The table listed the ionisation energy, electron affinity and minimum direct gap of 14 sheets that contain sulfur, calculated with LDA in Quantum ESPRESSO 7.5. The geometries used here came from an earlier relaxation with PBE+D3(BJ).

```
crystal                            form  ionisation energy (eV)  electron affinity (eV)  minimum direct gap (eV)
WS2        turned 180°, S over a hollow                   5.519                    4.14                     1.89
GaS                            4 layers                   5.954                    4.35                     1.60
Sb2S3                          2 layers                   5.577                    4.48                     1.21
WMoS4                          4 layers                   5.438                    4.52                     1.50
PtSnSe2S2                      2 layers                   5.539                    5.13                     0.83
InS                            4 layers                   6.060                    5.21                     0.87
Bi2Se2S                    single layer                   6.192                    5.33                     1.20
HfSeS                          3 layers                   5.873                    5.35                     1.48
PtSnS4                         3 layers                   6.140                    5.38                     0.90
HfS2                           5 layers                   6.433                    5.52                     1.74
SnS2                       single layer                   6.920                    5.53                     1.66
ZrS2                           5 layers                   6.421                    5.71                     1.42
HgSO4                          2 layers                   7.493                    5.76                     1.89
GeSnS4                         2 layers                   6.628                    5.93                     0.97
```

With an ionisation energy of 5.519 eV, WS2 was close to Sb2S3 (5.577 eV), but its minimum direct gap of 1.89 eV differed clearly from the 1.21 eV of Sb2S3. Between the ionisation energy and the minimum direct gap, the table revealed no consistent tendency.